We calculated the Young's modulus and minimum optical phonon frequency of 13 crystals of two elements with MACE-MPA-0. The runs were done in MACE 0.3.16. The table shows the results.

| crystal | structure | Young's modulus (GPa) | min. optical phonon at Γ (cm⁻¹) |
|---|---|---|---|
| Ir2P | antifluorite | 311.39 | 184 |
| MoP2 | C2/m | 225.88 | 143 |
| SnO2 | P4_2/mnm | 218.21 | 112 |
| Co3Pd2 | I4/mmm | 218.20 | 91 |
| AlRe3 | R-3m | 200.19 | -39 |
| InFe5 | Cmmm | 174.88 | 94 |
| Cu5Pt | P-3m1 | 154.67 | 47 |
| Co2Au3 | R-3m | 110.14 | 39 |
| In2Ni | I4/mcm | 90.13 | 82 |
| MgS | wurtzite | 51.70 | 94 |
| LaSm | R-3m | 47.47 | 45 |
| GeSe2 | I-42d | 27.73 | 42 |
| TlCd3 | R-3m | 9.25 | 17 |

The minimum optical phonon frequency ranges from -39 cm⁻¹ for AlRe3 to 184 cm⁻¹ for Ir2P. The Young's modulus and the minimum optical phonon frequency tend to rise together. A higher Young's modulus mostly goes with a higher minimum optical phonon frequency. Compare AlRe3 and MgS. AlRe3 has a higher Young's modulus, 200.19 GPa against 51.70 GPa. Yet its minimum optical phonon frequency is lower, -39 cm⁻¹ against 94 cm⁻¹.

In the table, a negative phonon frequency stands for an imaginary frequency. An imaginary frequency means that the structure is not stable in this form.